Defect formation energy, maximum shift of a host atom and outward shift of the neighbours of point defects in crystals that contain oxygen: calculated values

Below are the defect formation energy, maximum shift of a host atom and outward shift of the neighbours of 11 point defects in crystals that contain oxygen, all calculated with MACE-MPA-0 using MACE 0.3.16.

\begin{tabular}{lrrrrr}
\hline
crystal & crystal structure & defect & defect formation energy (eV) & max. shift of a host atom (Å) & mean outward shift of neighbours (Å) \\
\hline
LaYAl2O6 & Imm2 & Y vacancy, cell of 39 atoms & 11.157 & 0.4 & 0.29 \\
Bi2SeO2 & I4/mmm & Bi vacancy, cell of 24 atoms & 3.650 & 0.2 & 0.20 \\
MgO2 & Pa-3 & Mg vacancy, cell of 23 atoms & 6.978 & 0.2 & 0.18 \\
SrTiO3 & cubic perovskite & O vacancy, cell of 39 atoms & 4.842 & 0.1 & 0.10 \\
MgZnO2 & R-3m & Zn-on-Mg antisite, cell of 28 atoms & 2.799 & 0.0 & 0.03 \\
SiO2 & C2 & Si vacancy (site 3 of 4), cell of 23 atoms & 14.215 & 1.2 & 0.01 \\
Ir3RuO8 & Cmmm & Ru-on-Ir antisite (site 1 of 2), cell of 24 atoms & -0.724 & 0.0 & -0.01 \\
Li6ZnO4 & P4\_2/nmc & Zn-on-Li antisite (site 2 of 2), cell of 44 atoms & 1.674 & 0.1 & -0.01 \\
MgZn2CdO4 & P3m1 & Mg-on-Zn antisite (site 2 of 2), cell of 32 atoms & -2.445 & 0.0 & -0.01 \\
Be2Al3GaO8 & Pm & O vacancy (site 6 of 8), cell of 41 atoms & 7.435 & 0.2 & -0.14 \\
Bi2S2O & – & S vacancy (1-fold site), sheet, cell of 19 atoms & 1.482 & 0.9 & -0.91 \\
\hline
\end{tabular}

In this set, the Si vacancy in SiO2 has the highest defect formation energy and the Mg-on-Zn antisite in MgZn2CdO4 the lowest defect formation energy, with values of 14.215 eV and -2.445 eV. Crystals with a larger maximum shift of a host atom mostly have a higher defect formation energy as well. An exception to this is the S vacancy in Bi2S2O. Its maximum shift of a host atom (0.9 Å) is larger than that of the O vacancy in SrTiO3 (0.1 Å), yet its defect formation energy (1.482 eV) is lower than the 4.842 eV of the O vacancy in SrTiO3. Crystals that contain zinc (3 of them) average 0.676 eV in defect formation energy, while the others average 6.129 eV.

For the neutral defects listed, the energies are given for atoms exchanged with the pure elements.